**Longitudinal speed of sound, density, elastic constant C44 and bulk modulus in crystals that contain cadmium**

This table covers 9 crystals that contain cadmium. Its columns give the longitudinal speed of sound, density, elastic constant C44 and bulk modulus. The numbers come from PBEsol calculations run in Quantum ESPRESSO.

| crystal | structure | longitudinal speed of sound (km/s) | density (g/cm³) | C44 (GPa) | bulk modulus (GPa) |
|---|---|---|---|---|---|
| TaCd3 | Cu3Au type | 4.132 | 11.46 | 73 | 120.63 |
| Cd3Pd | Cu3Au type | 3.779 | 10.19 | 48 | 106.02 |
| CsCdH3 | cubic perovskite | 3.744 | 5.44 | 37 | 40.22 |
| Cd2SeS | P3m1 | 3.831 | 5.27 | 14 | 56.13 |
| ZnCd2Te2Se | P3m1 | 3.496 | 5.73 | 15 | 47.25 |
| ZnIn4CdO8 | F-43m | 5.561 | 6.86 | 62 | 144.81 |
| Cd4Se3S | P3m1 | 3.692 | 5.45 | 13 | 53.79 |
| ZrCdO3 | cubic perovskite | 6.425 | 6.11 | 39 | 169.32 |
| CdHgS2 | R3m | 3.642 | 6.23 | 14 | 60.80 |

Let us start with the density. TaCd3 has the highest density in the table, at 11.46 g/cm³. Cd2SeS has the lowest, at 5.27 g/cm³. There is a tendency in the table. Crystals with a higher elastic constant C44 generally show a higher density. It holds for most crystals, but not necessarily for all. Be careful with this trend. For CsCdH3, the elastic constant C44 is 37 GPa and the density is 5.44 g/cm³. For CdHgS2, the elastic constant C44 is 14 GPa and the density is 6.23 g/cm³. Here the higher elastic constant C44 comes with a density that is lower. The table contains 3 crystals that contain selenium. For these, the mean density comes to 5.48 g/cm³. For all others it comes to 7.71 g/cm³.